Crystals that contain niobium: density, volume per atom and formation energy

For 12 crystals that contain niobium, the density, volume per atom and formation energy listed here were obtained from calculations with r2SCAN+rVV10, carried out in VASP. Unlike the other columns, the mean atomic mass requires no calculation, being fixed by the formula.

```
crystal    structure  mean atomic mass (u)  density (g/cm³)  volume per atom (Å³)  formation energy (eV/atom)
NbAlOs2      Heusler                   125            13.95                  14.9                     -0.5445
TaNb2WC2        P3m1                    96            11.69                  13.6                     -0.4830
HfTaNb2C2       P3m1                    95            10.86                  14.5                     -0.6459
NbWMo2Se8      P-6m2                    92             7.22                  21.1                     -0.7635
NbCo2Ru       P4/mmm                    78            10.18                  12.7                     -0.0086
TiTaNb2C2       P3m1                    73             8.80                  13.8                     -0.6343
Ta2NbVC4        Pmm2                    69            10.77                  10.7                     -0.6635
NbWS4           C2/m                    67             5.94                  18.9                     -1.1210
TiNb2Si2      P4/mbm                    58             6.19                  15.5                     -0.8287
Nb2PdS6         C2/m                    54             4.57                  19.6                     -1.0037
NbMoS4          C2/m                    53             4.66                  18.8                     -1.1594
NbSi2C3         P3m1                    31             4.70                  10.9                      0.4393
```

The volume per atom ranges from 10.7 Å³ for Ta2NbVC4 to 21.1 Å³ for NbWMo2Se8. The formation energy generally decreases as the volume per atom increases. Where the volume per atom is larger, the formation energy is for the most part lower. Compare NbAlOs2 and Ta2NbVC4: the volume per atom is larger for NbAlOs2 (14.9 Å³ against 10.7 Å³), whereas the formation energy of NbAlOs2 is higher (-0.5445 eV/atom against -0.6635 eV/atom). This does not follow the tendency. With respect to volume per atom, Ta2NbVC4 and NbSi2C3 are almost alike, at 10.7 Å³ and 10.9 Å³. With respect to formation energy, they are not: -0.6635 eV/atom against 0.4393 eV/atom.

These calculations leave open whether every crystal listed can be synthesised. Several of them exist only on paper.